We computed the minimum direct gaps of 14 crystals of three elements at the PBE+D3(BJ) level in VASP 6.6.1, and the table gathers the values. The geometries used throughout were relaxed beforehand with PBE, a different method from the one used for the properties. Unlike the calculated values, the mean atomic mass comes from the formula rather than from the calculations.

| crystal | structure | minimum direct gap (eV) | mean atomic mass (u) |
|---|---|---|---|
| BaGa2As2 | P2_1/c | 1.268 | 85.32 |
| AlBAs2 | R3m | 0.436 | 46.91 |
| K5Sr2As3 | I4/mmm | 0.209 | 59.55 |
| SnSO5 | Pnma | 0.178 | 32.97 |
| SbPO5 | Cc | 1.559 | 33.25 |
| K3GaSe3 | P2_1/c | 2.185 | 60.56 |
| Si4GeC5 | Cm | 2.004 | 24.50 |
| K3GaS3 | P2_1/c | 2.778 | 40.46 |
| Cd5Pb3Te8 | Cm | 1.144 | 137.78 |
| K5Sr2P3 | Fmmm | 0.439 | 46.37 |
| AlGa2P3 | Imm2 | 1.971 | 43.23 |
| Ag2BrCl | Imma | 0.669 | 82.77 |
| K3GaTe3 | P2_1/c | 1.740 | 81.40 |
| Cs4PbCl6 | R-3c | 4.290 | 86.50 |

We find no clear relation between the mean atomic mass and the minimum direct gap in this table.